Calculated lattice parameter a, transverse speed of sound and elastic constant C44 for 8 crystals with the half-Heusler structure. Method PET-OMat-S, program UPET 0.3.1.

<table>
<tr><th>crystal</th><th>a (Å)</th><th>transverse speed of sound (km/s)</th><th>C44 (GPa)</th></tr>
<tr><td>VFeP</td><td>5.331</td><td>4.5</td><td>126.61</td></tr>
<tr><td>ZnCuP</td><td>5.674</td><td>2.7</td><td>50.40</td></tr>
<tr><td>PtIrSi</td><td>5.681</td><td>2.4</td><td>50.28</td></tr>
<tr><td>TaGaPt</td><td>6.062</td><td>2.2</td><td>79.18</td></tr>
<tr><td>TaAlPt</td><td>6.064</td><td>2.4</td><td>76.09</td></tr>
<tr><td>TaInPt</td><td>6.265</td><td>2.1</td><td>62.32</td></tr>
<tr><td>TbNiSb</td><td>6.368</td><td>2.6</td><td>50.87</td></tr>
<tr><td>LaPtBi</td><td>6.969</td><td>1.8</td><td>29.44</td></tr>
</table>

Where the lattice parameter a is larger, the transverse speed of sound is mostly lower. TbNiSb vs TaGaPt: the lattice parameter a of TbNiSb is larger (6.368 Å vs 6.062 Å), its transverse speed of sound higher (2.6 km/s vs 2.2 km/s). Contrary to the trend. Replacing one element down its group lowers the transverse speed of sound each time: TaAlPt 2.4 km/s, TaGaPt 2.2 km/s, TaInPt 2.1 km/s.